### Elastic constant C13 and bulk modulus across crystals that contain magnesium

The table lists 8 crystals that contain magnesium with their elastic constant C13 and bulk modulus. I calculated all values with r2SCAN in GPAW 26.7.0.

```
crystal             C13 (GPa)  bulk modulus (GPa)
MgGeP2 (I-42d)          58.89               71.86
Mg2ScCuS4 (I-42m)       60.60               66.97
NaMg2AlSe4 (I-42m)      39.25               42.88
MgGeAs2 (I-42d)         49.35               60.73
MgSnPbS3 (P3m1)         47.28               64.53
Mg4AsCl5 (P-62m)        15.70               37.57
MgZn3Se4 (P-4m2)        50.13               61.14
Mg2InCuS4 (I-42m)       57.96               67.00
```

Crystals with a higher elastic constant C13 mostly have a higher bulk modulus as well, though not in every case. Mg2ScCuS4 and MgGeP2 do not fit the tendency. With 60.60 GPa against 58.89 GPa, Mg2ScCuS4 has the higher elastic constant C13, while its bulk modulus of 66.97 GPa is lower than the 71.86 GPa of MgGeP2.